Table of calculated lattice parameter a and formation energy for crystals of space group P4mm that contain nitrogen

Calculations with MACE 0.3.16 at the MACE-MPA-0+D3(BJ) level yielded the lattice parameter a and formation energy reported below for 7 crystals of space group P4mm that contain nitrogen.

```json
[
  {"crystal": "YScAl2N4", "a (Å)": 3.22, "formation energy (eV/atom)": -1.477},
  {"crystal": "ScAl2GaN4", "a (Å)": 3.01, "formation energy (eV/atom)": -1.173},
  {"crystal": "ScAl2InN4", "a (Å)": 3.11, "formation energy (eV/atom)": -1.073},
  {"crystal": "Ca2TaGaN4", "a (Å)": 3.79, "formation energy (eV/atom)": -1.057},
  {"crystal": "Sr2TaGaN4", "a (Å)": 3.89, "formation energy (eV/atom)": -1.041},
  {"crystal": "Ba2TaGaN4", "a (Å)": 4.00, "formation energy (eV/atom)": -0.940},
  {"crystal": "TaGaPb2N4", "a (Å)": 3.86, "formation energy (eV/atom)": -0.243}
]
```

The lattice parameter a and the formation energy tend to increase together, so that crystals whose lattice parameter a is larger mostly show a higher formation energy. For YScAl2N4 and ScAl2GaN4 the tendency does not hold. With 3.22 Å, the lattice parameter a of YScAl2N4 is larger than the 3.01 Å of ScAl2GaN4, yet its formation energy, −1.477 eV/atom, is lower than −1.173 eV/atom. For the 4 crystals that contain tantalum, the mean lattice parameter a amounts to 3.88 Å, whereas the other crystals have a mean of 3.11 Å. The largest lattice parameter a in the table is found for Ba2TaGaN4, at 4.00 Å, and the smallest for ScAl2GaN4, at 3.01 Å.